Calculations with LDA in GPAW gave the minimum direct gaps shown here. The table contains 7 crystals with the spinel structure. The crystal structures had been relaxed with r2SCAN before these calculations. The mean atomic mass was taken from the formula, not from the calculations.

\begin{tabular}{lrr}
\hline
crystal & mean atomic mass (u) & minimum direct gap (eV) \\
\hline
Y2CdS4 & 59.8 & 0.9 \\
CaIn2O4 & 47.7 & 2.0 \\
MgIn2O4 & 45.4 & 1.9 \\
Ga2CdO4 & 45.1 & 1.7 \\
ZnGa2O4 & 38.4 & 2.7 \\
CdAl2O4 & 32.9 & 2.7 \\
Na2MoO4 & 29.4 & 4.4 \\
\hline
\end{tabular}

Crystals with a larger minimum direct gap mostly have a lower mean atomic mass. This is a tendency, and exceptions occur. Against the trend, the mean atomic mass of CaIn2O4 is higher than that of Ga2CdO4, at 47.7 u against 45.1 u. This holds although the minimum direct gap of CaIn2O4 is larger, at 2.0 eV against 1.7 eV.